Below you'll find lattice parameter c and density for 19 crystals of the CdI2 type. These are calculated values. I used MACE 0.3.16 with MACE-MPA-0.

```
crystal  c (Å)  density (g/cm³)
TiMo2    2.783             8.38
Ti2N     4.800             4.89
Nb2C     4.903             7.79
CaGe2    4.932             4.40
BaPb2    5.169             8.08
Hf2N     5.182            13.17
Zr2N     5.226             6.65
NiSi2    5.314             4.97
IrTe2    5.429             9.74
CoGe2    5.608             7.46
Ag2F     5.756             8.45
Co2Ir    6.203            13.79
FeNi2    6.210             8.50
NbW2     6.361            14.88
Pd2Rh    6.796            11.63
ZnAl2    6.855             4.08
Al2Ga    6.986             4.03
GaSi2    7.224             4.34
GaIn2    7.674             6.74
```

Sorting by density doesn't put the lattice parameters c in any clear order. I split the table. The 3 crystals that contain gallium average 7.295 Å in lattice parameter c. The remaining ones average 5.470 Å.